**A table of crystals of two elements with their minimum direct gaps**

The table lists 8 crystals of two elements with their minimum direct gaps, calculated with r2SCAN in GPAW. The geometries come from an earlier relaxation with PBEsol. The mean atomic mass needs no calculation beyond the formula itself.

| crystal | structure | mean atomic mass (u) | minimum direct gap (eV) |
|---|---|---|---|
| Si3N4 | P31c | 20.0 | 5.402 |
| MgO | zinc blende | 20.2 | 4.331 |
| TiO2 | P3_121 | 26.6 | 4.010 |
| SnF2 | rutile | 52.2 | 2.896 |
| FeS2 | Pnnm | 40.0 | 1.705 |
| NaP3 | R-3m | 29.0 | 0.930 |
| OsSe2 | Pnnm | 116.1 | 0.756 |
| FeSi | P2_13 | 42.0 | 0.326 |

Of all entries, Si3N4 has the largest minimum direct gap (5.402 eV) and FeSi has the smallest (0.326 eV). The mean atomic mass and the minimum direct gap tend to move in opposite directions: a higher mean atomic mass usually means a smaller minimum direct gap. For SnF2 and NaP3, the mean atomic mass is 52.2 u and 29.0 u, and the minimum direct gap is 2.896 eV and 0.930 eV. Here the crystal with the higher mean atomic mass has the larger minimum direct gap, against the tendency.